## Table of mean nearest-neighbour distance and formation energy for crystals that contain boron

All entries in the table come from PET-OMat-S+D3(BJ) calculations in UPET and give the mean nearest-neighbour distance and formation energy of 18 crystals that contain boron.

```
crystal      structure  mean nearest-neighbour distance (Å)  formation energy (eV/atom)
YScB2S6            R-3                                1.979                       −1.24
Sc2Al3B3N8          Pm                                1.717                       −1.19
AlB7N8            Cmm2                                1.471                       −1.17
AlB5N6            Amm2                                1.474                       −1.07
Y2Al3B3N8           Pm                                1.740                       −1.04
ScB7N8            Cmm2                                1.484                       −1.02
AlB3N4            Imm2                                1.500                       −0.90
Sc2In2BN5           Cm                                1.930                       −0.72
AlB3N4           P-6m2                                1.562                       −0.64
AlBPN            P-6m2                                1.824                       −0.47
Al5B2P7           Imm2                                2.171                       −0.39
Al2B2AsPN2       P-6m2                                1.848                       −0.31
AlGa2BP4            Pm                                2.166                       −0.30
B6As              R-3m                                1.773                       −0.14
Al2InBAs4           Pm                                2.300                       −0.11
AlBAs2            P3m1                                2.198                        0.02
Ga2B2Sb2AsP         Pm                                2.219                        0.18
AlB3As4          P-6m2                                2.072                        0.75
```

- The mean nearest-neighbour distance is largest for Al2InBAs4, at 2.300 Å, and smallest for AlB7N8, at 1.471 Å.
- Across the table, a larger mean nearest-neighbour distance and a higher formation energy generally occur together.
- Exceptions exist. One is YScB2S6, whose mean nearest-neighbour distance of 1.979 Å is larger than the 1.562 Å of AlB3N4 (P-6m2), while its formation energy of −1.24 eV/atom is lower than the −0.64 eV/atom of AlB3N4 (P-6m2).

Calculations of this kind do not show whether all of these crystals can be made. Some of them exist only on paper.